**Results for crystals of space group I4cm that contain oxygen: formation energy and lattice parameter a**

Listed here are the formation energy and lattice parameter a of 9 crystals of space group I4cm that contain oxygen. Each value was computed with PBE+U in VASP.

| crystal | formation energy (eV/atom) | a (Å) |
|---|---|---|
| FeCo2As2O9 | -1.434 | 9.30 |
| VZn2As2O9 | -1.876 | 9.26 |
| Mg2MnAs2O9 | -2.056 | 9.12 |
| MnZn2P2O9 | -2.188 | 9.10 |
| VNi2P2O9 | -2.287 | 9.08 |
| VCo2P2O9 | -2.312 | 9.08 |
| Mg2VAs2O9 | -2.312 | 9.24 |
| CaCo2B2O6 | -2.371 | 8.97 |
| Mg2VP2O9 | -2.893 | 9.02 |

The lattice parameter a is largest for FeCo2As2O9 (9.30 Å) and smallest for CaCo2B2O6 (8.97 Å). Most pairs of crystals follow one pattern. The one with the larger lattice parameter a also has the higher formation energy. Compare Mg2VAs2O9 and MnZn2P2O9. The lattice parameter a is larger for Mg2VAs2O9 (9.24 Å) than for MnZn2P2O9 (9.10 Å). The formation energy is lower for Mg2VAs2O9 (-2.312 eV/atom) than for MnZn2P2O9 (-2.188 eV/atom).

Whether every crystal here can be made is not shown by such calculations. Some exist only on paper.